Mean nearest-neighbour distance, density, band gap and effective electron mass for a set of crystals that contain lead

Calculations with PBEsol, performed in Quantum ESPRESSO 7.5, yield the mean nearest-neighbour distance, density, band gap and effective electron mass of the 10 crystals that contain lead listed below.

```
crystal     structure  mean nearest-neighbour distance (Å)  density (g/cm³)  band gap (eV)  electron mass (mₑ)
K2GePbO4           C2                               2.0734              5.0          2.812                 1.3
Cd2PbS3         I-4m2                               2.5839              5.3          1.201                 0.3
Ca2TiPbO6       Fm-3m                               2.1205              5.5          2.255                 0.4
CdPbSe2           R3m                               2.7085              6.0          1.006                 0.5
Zr2SiPbO8       I-4m2                               1.8804              6.1          2.175                 0.7
CaTiSnPbO6      F-43m                               2.1178              6.8          3.057                 0.7
Ge2PbTe2Se       P3m1                               2.8951              7.1          0.456                 0.2
ZrTiPb2O6          Cm                               2.0116              7.9          2.734                 0.7
PbZrO3           P4mm                               2.1301              8.0          2.131                 0.3
ZrTi2Pb3O9       Cmmm                               2.0880              8.3          2.067                 0.7
```

The mean nearest-neighbour distance and the band gap tend to move in opposite directions across the table. Of CaTiSnPbO6 and Zr2SiPbO8, it is CaTiSnPbO6 that has the larger mean nearest-neighbour distance (2.1178 Å, against 1.8804 Å for Zr2SiPbO8). Its band gap, however, is larger: 3.057 eV against 2.175 eV. With respect to the band gap, the extremes are CaTiSnPbO6 at 3.057 eV and Ge2PbTe2Se at 0.456 eV. Band gaps calculated with PBEsol are usually smaller than measured ones.